### Grüneisen parameter and elastic constant C12 calculated for crystals of three elements

Calculations with PBEsol, run in Quantum ESPRESSO 7.5, gave the Grüneisen parameter and elastic constant C12 of 10 crystals of three elements, which are listed in the table.

<table>
<tr><th>crystal</th><th>structure</th><th>Grüneisen parameter at 300 K</th><th>C12 (GPa)</th></tr>
<tr><td>NiCu2Hg</td><td>P4/mmm</td><td>2.373</td><td>145.50</td></tr>
<tr><td>PbBrF</td><td>P4/nmm</td><td>2.175</td><td>43.71</td></tr>
<tr><td>Li2AgAu</td><td>Heusler</td><td>2.068</td><td>59.02</td></tr>
<tr><td>KNaTe</td><td>P4/nmm</td><td>1.450</td><td>6.54</td></tr>
<tr><td>NaInO2</td><td>R-3m</td><td>1.448</td><td>76.12</td></tr>
<tr><td>NaZnAs</td><td>P4/nmm</td><td>1.407</td><td>15.33</td></tr>
<tr><td>BaMoO4</td><td>I4_1/a</td><td>1.206</td><td>58.01</td></tr>
<tr><td>BaWO4</td><td>I4_1/a</td><td>1.182</td><td>60.15</td></tr>
<tr><td>ZrSiO4</td><td>I4_1/a</td><td>1.116</td><td>191.13</td></tr>
<tr><td>Al2HgS4</td><td>I-4</td><td>0.577</td><td>27.47</td></tr>
</table>

The values did not reveal any clear link between the elastic constant C12 and the Grüneisen parameter. Among the crystals in the table, 3 contain sodium. Their mean elastic constant C12 came to 32.66 GPa, while the remaining crystals averaged 83.57 GPa. The elastic constant C12 ranged from 6.54 GPa for KNaTe to 191.13 GPa for ZrSiO4, so these two crystals had the lowest and the highest elastic constant C12 in the set.